Mean nearest-neighbour distance, formation energy and lattice parameter c for a set of crystals of space group C2/m that contain carbon

This table gives calculated mean nearest-neighbour distance, formation energy and lattice parameter c for 11 crystals of space group C2/m that contain carbon. The method is WC, and the calculations were done in SIESTA. Unlike the other columns, the mean atomic mass needs no calculation. The formula fixes it.

```
crystal   mean atomic mass (u)  mean nearest-neighbour distance (Å)  formation energy (eV/atom)   c (Å)
Cr6C5                     33.8                               1.8978                       -0.09  4.9324
Mo6C5                     57.8                               2.0817                       -0.05  5.2964
W6C5                     105.7                               2.1486                        0.05  5.2616
Ta6C5                    104.2                               2.1490                       -0.75  5.4221
HfTiCN                    63.1                               2.1613                       -1.60  5.4312
Ta3W2C5                   97.1                               2.1738                       -0.38  6.9821
Ti2Ta3C5                  69.9                               2.1789                       -0.90  6.9531
HfTiC2                    62.6                               2.2082                       -0.98  5.4809
Ta3Nb2C5                  78.9                               2.2202                       -0.71  7.0511
ZrHfCN                    73.9                               2.2867                       -1.65  5.6355
ZrHfC2                    73.4                               2.3191                       -1.05  5.6956
```

There is a broad trend in the table. A larger mean nearest-neighbour distance tends to go with a larger lattice parameter c, though not in every case. ZrHfCN and Ta3W2C5 go against this. Although ZrHfCN has the larger mean nearest-neighbour distance of the two (2.2867 Å and 2.1738 Å), its lattice parameter c of 5.6355 Å is smaller than the 6.9821 Å of Ta3W2C5. Taken as a group, the 4 crystals that contain tantalum have a mean lattice parameter c of 6.6021 Å. The remaining crystals have a mean of 5.3905 Å.